Values of density of states near the Fermi level, defect formation energy and maximum shift of a host atom for point defects in crystals that contain zinc

Each row of the table is one of 10 point defects in crystals that contain zinc. The columns hold density of states near the Fermi level, defect formation energy and maximum shift of a host atom, and these were computed in the unnamed plane-wave code with PBE.

```
crystal	crystal structure	defect	DOS within 0.4 eV of the Fermi level (states/eV per atom)	defect formation energy (eV)	max. shift of a host atom (Å)
ZnPb	CsCl type	Zn-on-Pb antisite, cell of 32 atoms	0.44	-0.626	0.9
Zn3Al5Au4	P-42m	O interstitial, cell of 25 atoms	0.32	-2.062	0.9
Hf3ZnN	Cmcm	Zn interstitial, cell of 31 atoms	0.56	2.957	0.6
ScZnSi	P-6m2	H interstitial, cell of 37 atoms	0.42	-0.039	0.4
Zn5CoO6	Cm	O vacancy (site 2 of 6), cell of 35 atoms	0.12	3.540	0.3
La2ZnNiSb4	P-4m2	Zn vacancy, cell of 31 atoms	0.47	0.069	0.3
Mg3ZnIn2	P-62m	H interstitial, cell of 37 atoms	0.41	0.330	0.2
La4Mg3Zn	Im-3m	La vacancy, cell of 31 atoms	1.06	1.810	0.2
ZnNiCu2	P4/mmm	Cu vacancy, cell of 31 atoms	0.34	1.101	0.1
Li2MgZnAg4	R-3m	Mg-on-Li antisite, cell of 32 atoms	0.29	0.084	0.1
```

Knowing the maximum shift of a host atom of a crystal here tells us little about its density of states near the Fermi level. The two are not clearly related. For the density of states near the Fermi level, the two ends of the range are the La vacancy in La4Mg3Zn and the O vacancy in Zn5CoO6. The La vacancy in La4Mg3Zn sits at the top with 1.06 states/eV per atom, and the O vacancy in Zn5CoO6 sits at the bottom with 0.12 states/eV per atom.

These defect energies are for neutral defects. The atoms that are added or removed are exchanged with the pure elements.